## Minimum direct gap, electron affinity and ionisation energy of films with (010) faces

The table below lists the minimum direct gap, electron affinity and ionisation energy of 11 films with (010) faces, calculated with r2SCAN in the unnamed code. The geometries used here come from an earlier relaxation with PBE.

```
crystal,crystal structure,film,minimum direct gap (eV),electron affinity (eV),ionisation energy (eV)
Ga2InAs3(010),Imm2,6.2 Å,1.207,4.8,5.241
GaIn3N4(010),Cm,5.2 Å,0.657,4.8,5.408
Al2AsP(010),Cm,9.9 Å,1.453,4.6,5.791
Ga3InN4(010),Cm,5.0 Å,1.093,4.5,5.619
GaIn5As6(010),Cm,6.5 Å,1.019,4.3,5.106
AlGaInBSb4(010),Cm,4.3 Å,1.422,4.0,5.278
Cd2HgTe2Se(010),Imm2,4.6 Å,1.789,3.8,5.547
TaAlN2O(010),Cc,6.1 Å,1.730,3.5,5.163
Na3ScCl6(010),P2_1/c,7.2 Å,4.110,3.3,7.372
SiGe(010),Amm2,"5.9 Å, H-capped",1.633,3.2,4.840
ZrO2(010),P2_1/c,5.2 Å,2.679,1.3,4.017
```

As a rule, the electron affinity tends to be smaller where the minimum direct gap is larger. Compare Ga2InAs3(010) and GaIn5As6(010): Ga2InAs3(010) has a larger minimum direct gap, 1.207 eV against 1.019 eV, and still its electron affinity of 4.8 eV is larger than the 4.3 eV of GaIn5As6(010). Averaged over the 5 crystals that contain indium, the electron affinity is 4.5 eV. For the rest it is 3.3 eV.